### Calculated degree of spin polarisation near the Fermi level, maximum atomic spin moment and lattice parameter a of crystals of space group P-62m that contain germanium

The table lists the degree of spin polarisation near the Fermi level, maximum atomic spin moment and lattice parameter a of 9 crystals of space group P-62m that contain germanium. All values were calculated with PBE in VASP 6.6.1.

| crystal | degree of spin polarisation (%) | max. spin moment of an atom (μB) | a (Å) |
|---|---|---|---|
| Co6Si2Ge | 52.8 | 1.2 | 5.8577 |
| Ti3Co3Si2Ge | 1.6 | 0.1 | 6.0454 |
| CoMoGe | 19.1 | 0.8 | 6.0895 |
| Ti3Co3SiGe2 | 9.9 | 0.2 | 6.1666 |
| CoPdGe | 55.0 | 0.8 | 6.1972 |
| Hf3Co3Si2Ge | 3.7 | 0.2 | 6.2960 |
| Zr3Co3Si2Ge | 10.1 | 0.3 | 6.3610 |
| HfFeGe | 40.6 | 1.0 | 6.6820 |
| Ti3V3Si2Ge | 46.5 | 0.6 | 6.7299 |

The lattice parameter a ranges from 5.8577 Å for Co6Si2Ge to 6.7299 Å for Ti3V3Si2Ge. The degree of spin polarisation near the Fermi level does not tell us much about the lattice parameter a here. Look at Ti3Co3Si2Ge 6.0454 Å, Zr3Co3Si2Ge 6.3610 Å, Hf3Co3Si2Ge 6.2960 Å. Going down the group, the lattice parameter a neither rises nor falls throughout.